Crystals that contain cobalt: maximum atomic spin moment, density of states near the Fermi level and degree of spin polarisation near the Fermi level

Ran 16 crystals that contain cobalt in PySCF with PBE. The table lists the resulting maximum atomic spin moment, density of states near the Fermi level and degree of spin polarisation near the Fermi level. Geometry came from an earlier relaxation with PBEsol, not with the method used here. The mean atomic mass column comes from the formula, not from the calculations.

| crystal | structure | mean atomic mass (u) | max. spin moment of an atom (μB) | DOS within 0.2 eV of the Fermi level (states/eV per atom) | degree of spin polarisation (%) |
|---|---|---|---|---|---|
| CoPt | WC type | 127.0 | 1.90 | 0.93 | 62.64 |
| Co3Ir | Cu3Au type | 92.3 | 1.50 | 1.43 | 28.50 |
| CoAg | WC type | 83.4 | 1.75 | 0.87 | 66.60 |
| FeCoPd2 | Heusler | 81.9 | 3.25 | 1.26 | 84.98 |
| TaVCo4 | F-43m | 77.9 | 0.38 | 1.63 | 10.30 |
| Co2Pd | P-6m2 | 74.8 | 1.91 | 0.93 | 68.92 |
| CoBr3 | ReO3 type | 74.7 | 1.77 | 1.90 | 75.33 |
| CoCu | WC type | 61.2 | 1.63 | 0.88 | 63.13 |
| MnCoRuSi | F-43m | 60.8 | 3.12 | 0.49 | 97.05 |
| GdCo3B2 | P6/mmm | 59.3 | 7.14 | 0.56 | 3.81 |
| CoNiSi | half-Heusler | 48.6 | 1.30 | 1.47 | 64.42 |
| CoSi | CsCl type | 43.5 | 0.65 | 0.74 | 58.06 |
| CoCl3 | ReO3 type | 41.3 | 1.87 | 1.51 | 78.40 |
| Mn2CoO3 | P-3m1 | 36.1 | 4.50 | 0.72 | 6.06 |
| CoF3 | ReO3 type | 29.0 | 2.79 | 0.98 | 70.02 |
| CoH3 | ReO3 type | 15.5 | 1.16 | 0.75 | 78.74 |

For degree of spin polarisation near the Fermi level, MnCoRuSi is at the top with 97.05 % and GdCo3B2 at the bottom with 3.81 %. In this table, mean atomic mass does not track degree of spin polarisation near the Fermi level in any visible way. Degree of spin polarisation near the Fermi level along one group of the periodic table: CoF3 70.02 %, CoCl3 78.40 %, CoBr3 75.33 %. No steady direction.